**Surface energy, work function and mean nearest-neighbour distance of films with (100) faces that contain oxygen**

With the unnamed code, the surface energy, work function and mean nearest-neighbour distance were computed at the LDA level for 8 films with (100) faces that contain oxygen, which are collected in the following table.

```
crystal          crystal structure    film  surface energy (J/m²)  work function (eV)  mean nearest-neighbour distance (Å)
MnO2(100)                     Pnma  18.1 Å                    1.4                6.83                               1.8390
Li2FeNiO4(100)               I-4m2   5.9 Å                    0.8                4.42                               1.8806
TiVO4(100)                    Cmmm   9.6 Å                    1.0                6.07                               1.8349
Co3Pd2PtO6(100)               C2/m   6.3 Å                    2.5                5.68                               1.8054
Bi2SeO2(100)                I4/mmm   5.8 Å                    1.0                4.41                               2.3692
V2CuO6(100)                    P-1  13.3 Å                    0.7                6.49                               1.7207
TiIrO4(100)                   Cmmm   6.4 Å                    1.5                5.91                               1.8783
SrLaCuO4(100)                 I4mm   9.5 Å                    1.3                4.39                               2.0657
```

A tendency is seen for the work function to be smaller where the mean nearest-neighbour distance is larger. One deviation is found for MnO2(100) and Co3Pd2PtO6(100). The mean nearest-neighbour distance is 1.8390 Å for MnO2(100) and 1.8054 Å for Co3Pd2PtO6(100), while the work function is 6.83 eV and 5.68 eV, so the work function of MnO2(100) is larger despite its larger mean nearest-neighbour distance. The mean nearest-neighbour distance of Li2FeNiO4(100) is 1.8806 Å and that of TiIrO4(100) is 1.8783 Å, so the two are close in this respect. Their work function, however, is 4.42 eV and 5.91 eV respectively.